Values of defect formation energy and maximum shift of a host atom in point defects in crystals that contain arsenic

The following table gives calculated defect formation energy and maximum shift of a host atom for 8 point defects in crystals that contain arsenic. The calculations used PBE as implemented in GPAW.

```
crystal   crystal structure                                               defect  defect formation energy (eV)  max. shift of a host atom (Å)
LiBeAs               P4/nmm                         Li vacancy, cell of 47 atoms                           1.4                           0.08
AlGa2As3               Imm2                  Al-on-Ga antisite, cell of 30 atoms                          −0.3                           0.01
LiGaAsI                 R3m                         As vacancy, cell of 27 atoms                           2.7                           0.69
Al2AsP                  R3m  Al vacancy (next to 1 As and 3 P), cell of 27 atoms                           4.8                           0.19
Ga2InAs3               P3m1    Ga-on-As antisite (site 3 of 6), cell of 36 atoms                           1.9                           0.03
Ga3Sb2As               P3m1           Sb vacancy (site 1 of 2), cell of 23 atoms                           2.4                           0.82
TaSiAs               P4/nmm                         Si vacancy, cell of 23 atoms                           2.0                           0.09
AlAs               wurtzite                    As interstitial, cell of 37 atoms                           3.8                           1.39
```

- The maximum shift of a host atom and the defect formation energy tend to rise together in this table.
- The Sb vacancy in Ga3Sb2As has a larger maximum shift of a host atom than the Al vacancy in Al2AsP (0.82 Å against 0.19 Å), yet its defect formation energy is lower, at 2.4 eV against 4.8 eV.
- The defect formation energy ranges from −0.3 eV for the Al-on-Ga antisite in AlGa2As3 to 4.8 eV for the Al vacancy in Al2AsP.
- Averaged over the 4 crystals that contain gallium, the defect formation energy is 1.7 eV, compared with 3.0 eV for the remaining entries.

Each defect is neutral, and its energy is calculated for atoms exchanged with the pure elements.